# Table of change in volume per atom and distance to the site's neighbours for point defects in crystals that contain cadmium

The table lists the change in volume per atom and distance to the site's neighbours of 9 point defects in crystals that contain cadmium, calculated with LDA in SIESTA.

```
crystal,crystal structure,defect,change in volume (%),mean distance to neighbours (Å)
HgCdTe2,R3m,"Ga-doped, cell of 28 atoms",-0.354,2.71
Cd2SeS,P3m1,25% Ga,-1.683,2.49
MgCdI2Br2,Pmm2,"S-doped, cell of 24 atoms",-2.743,2.42
Cd5Se2S3,R3m,16.7% Cl,2.628,2.73
CdHgTeS,R3m,"Ag-doped, cell of 28 atoms",-1.094,2.63
CdTe,R3m,"12.5% Cl, +1% biaxial strain in the (111) plane",-0.535,2.76
CdS,rock salt,25% Sb,5.080,2.72
Cd3Te2Se,P3m1,"As-doped, cell of 36 atoms",-1.256,2.55
CdAs2,I4_122,"Zn-doped, cell of 24 atoms",-1.972,2.54
```

CdS with 25% Sb tops the table in change in volume per atom with 5.080 %. S-doped MgCdI2Br2 sits at the bottom with -2.743 %. In general, where the distance to the site's neighbours is larger, the change in volume per atom is larger too. CdTe with 12.5% Cl and CdS with 25% Sb go the other way. CdTe with 12.5% Cl has the larger distance to the site's neighbours, 2.76 Å against 2.72 Å, and still its change in volume per atom is smaller, -0.535 % against 5.080 %. Ga-doped HgCdTe2 and CdS with 25% Sb have nearly the same distance to the site's neighbours, 2.71 Å and 2.72 Å, but clearly different changes in volume per atom, -0.354 % and 5.080 %.